# Minimum direct gaps of crystals that contain phosphorus

The table lists the minimum direct gaps of 11 crystals that contain phosphorus, calculated with PBEsol in SIESTA 5.4.2. Before these runs, r2SCAN relaxes each crystal structure. The mean atomic mass column reflects the formula of each crystal, not a computed value.

```
crystal            mean atomic mass (u)  minimum direct gap (eV)
Al2SbP (P3m1)                        52                    0.323
Ga3SbAsP (Cm)                        73                    0.413
AlIn3As3P (P3m1)                     78                    0.309
B3SbAsP (Cm)                         43                    1.042
AlGa3P4 (Cm)                         45                    1.768
GaIn3P4 (Cm)                         67                    0.704
Zn2Sn2SbAsP2 (P1)                    78                    0.185
AlInAsP (R3m)                        62                    0.887
Ga7As6P (R3m)                        69                    0.599
Al3SbAsP (Cm)                        51                    0.806
AgPO3 (Fd-3m)                        37                    0.671
```

The minimum direct gap and the mean atomic mass mostly move in opposite directions across the table. AlInAsP and AgPO3 go the other way. AlInAsP has the larger minimum direct gap, 0.887 eV against 0.671 eV, and still its mean atomic mass is higher, 62 u against 37 u.

At 1.768 eV, the minimum direct gap of AlGa3P4 is the largest in the set. Zn2Sn2SbAsP2 has the smallest, 0.185 eV. Replacing one element by the next in its group lowers the minimum direct gap each time: B3SbAsP 1.042 eV, Al3SbAsP 0.806 eV, Ga3SbAsP 0.413 eV.